### The static permittivity and volume per atom of crystals of space group P-43m as calculated

Calculations with r2SCAN+D3(BJ) in the unnamed plane-wave code supply the static permittivity and volume per atom of 6 crystals of space group P-43m, and the table collects the results.

| crystal | static relative permittivity | volume per atom (Å³) |
|---|---|---|
| Zn3BeSe4 | 8.9 | 20.9 |
| Na3Li5Se4 | 8.1 | 20.6 |
| ZnBe3Se4 | 8.0 | 18.2 |
| TaCu3Se4 | 7.1 | 22.0 |
| Na7LiSe4 | 7.0 | 24.4 |
| CuBC4N4 | 3.3 | 15.5 |

No clear trend emerges when the static permittivity is set against the volume per atom for the crystals listed here. The volume per atom ranges from 15.5 Å³ for CuBC4N4 up to 24.4 Å³ for Na7LiSe4, so these two crystals mark the smallest and the largest volume per atom in the table.